### Calculated formation energy and volume per atom of crystals of three elements

The table below lists the formation energy and volume per atom of 11 crystals of three elements, as calculated with SevenNet-0 in SevenNet 0.13.0.

| crystal | formation energy (eV/atom) | volume per atom (Å³) |
|---|---|---|
| Ti3SiO8 (R-3) | -2.77 | 9.09 |
| PbTiO3 (I4/m) | -2.37 | 15.38 |
| Si3SnO8 (Imm2) | -2.29 | 9.13 |
| SnSiO4 (Pmn2_1) | -2.03 | 10.22 |
| NaBiO3 (R-3c) | -1.13 | 14.00 |
| CaSnS3 (P4mm) | -0.89 | 26.45 |
| MnZn4S5 (P6_3mc) | -0.76 | 20.60 |
| TiAl4C4 (P-3m1) | -0.29 | 11.31 |
| Ru4SiGe (P-6m2) | -0.21 | 13.85 |
| NiCu2Sn (P2_1/m) | -0.08 | 13.76 |
| InCo2Ni (I4/mmm) | 0.13 | 13.25 |

No clear connection between the formation energy and the volume per atom can be seen in these results. Looking at the volume per atom column, CaSnS3 stands at the top with 26.45 Å³, whereas Ti3SiO8, at 9.09 Å³, has the smallest volume per atom of the table.